Calculated formation energy and mean nearest-neighbour distance of crystals of space group P-6m2

The data cover 7 crystals of space group P-6m2. Their formation energy and mean nearest-neighbour distance were computed in MACE at the MACE-MPA-0 level.

<table>
<tr><th>crystal</th><th>formation energy (eV/atom)</th><th>mean nearest-neighbour distance (Å)</th></tr>
<tr><td>InAuSn2</td><td>−0.06</td><td>2.952</td></tr>
<tr><td>GaCuO2</td><td>−1.05</td><td>2.055</td></tr>
<tr><td>Al3Co2Cu3</td><td>−0.17</td><td>2.390</td></tr>
<tr><td>Zn4Bi3Sb</td><td>0.09</td><td>2.789</td></tr>
<tr><td>Ca3TiAs2C</td><td>−0.36</td><td>2.628</td></tr>
<tr><td>MgAl7</td><td>0.03</td><td>2.851</td></tr>
<tr><td>Nb5CN4</td><td>−0.88</td><td>2.232</td></tr>
</table>

Zn4Bi3Sb has the highest formation energy, with 0.09 eV/atom. GaCuO2 has the lowest, with −1.05 eV/atom. The mean nearest-neighbour distance mostly rises with the formation energy. Crystals with a higher formation energy usually show a larger mean nearest-neighbour distance. Zn4Bi3Sb and InAuSn2 form an exception. The formation energy of Zn4Bi3Sb is 0.09 eV/atom, against −0.06 eV/atom for InAuSn2. The mean nearest-neighbour distance of Zn4Bi3Sb is 2.789 Å, which is smaller than the 2.952 Å of InAuSn2.